# Computed maximum atomic spin moment and maximum gap near the Fermi level for a set of point defects in crystals that contain gallium

Listed below are 8 point defects in crystals that contain gallium together with their maximum atomic spin moment and maximum gap near the Fermi level, as calculated with revPBE in SIESTA. Before these calculations, all structures were relaxed with PBE.

```
crystal     crystal structure                                      defect  max. spin moment of an atom (μB)  max. gap near the Fermi level (eV)
Sc2AlGaO6                  R3                  Ge-doped, cell of 40 atoms                              0.31                               2.908
Al2Ga2GeO8                 Cm  Al vacancy (6-fold site), cell of 25 atoms                              0.68                               2.453
Ga4GeO8                  C2/m                  Zn-doped, cell of 26 atoms                              0.18                               2.031
AlGaIn2O6               P-6m2                In vacancy, cell of 29 atoms                              0.37                               1.680
AlGa2InO6                  R3                  Hg-doped, cell of 40 atoms                              0.12                               1.569
GaInO3                    R-3                In vacancy, cell of 39 atoms                              0.51                               1.484
YAl2GaN4                 P3m1  N vacancy (next to 1 Al), cell of 31 atoms                              0.20                               0.899
GaInS3                     Cm                                      25% Ti                              0.83                               0.749
```

The maximum atomic spin moment is largest for GaInS3 with 25% Ti (0.83 μB) and smallest for Hg-doped AlGa2InO6 (0.12 μB). In this table, the maximum gap near the Fermi level and the maximum atomic spin moment show no clear relation to each other.